Calculated maximum atomic spin moments for a set of crystals of three elements

Calculations with SIESTA at the vdW-DF-cx level supply the maximum atomic spin moments of the 18 crystals of three elements assembled in the table. The geometries entering these calculations stem from an earlier relaxation with PBEsol. Only the mean atomic mass is independent of the calculations, being determined by the formula alone.

```
crystal   structure  mean atomic mass (u)  max. spin moment of an atom (μB)
MnCoIr         Imma                 102.0                               3.6
CoIrW          Imma                 145.0                               0.8
TiCr3O6          R3                  30.0                               2.5
Co2CuAg          Cm                  72.3                               1.6
Ti2CrN3        C2/m                  31.6                               1.6
FeCo2Ni5         Pm                  58.4                               2.6
K2NiF4       I4/mmm                  30.4                               1.7
Ga2CoO4      spinel                  37.5                               2.6
MnCuSb        I-4m2                  80.1                               3.9
MnGaCo2     Heusler                  60.6                               2.6
Fe7CoB4        Cmm2                  41.1                               1.8
CoNiPt2        Cmmm                 126.9                               1.8
MnFe7B4        Cmm2                  40.8                               1.7
Hf3VO8         Pmmm                  59.5                               1.1
FeNiB          Ima2                  41.8                               1.9
ZnCo2Ge     Heusler                  64.0                               0.1
Cr2AgTe4     spinel                 103.2                               2.9
BeCuO2        I-42d                  26.1                               0.6
```

Within this table, the maximum atomic spin moment and the mean atomic mass show no clear relation to each other. Those 4 crystals in the table that contain manganese show a mean maximum atomic spin moment of 3.0 μB, the rest one of 1.7 μB.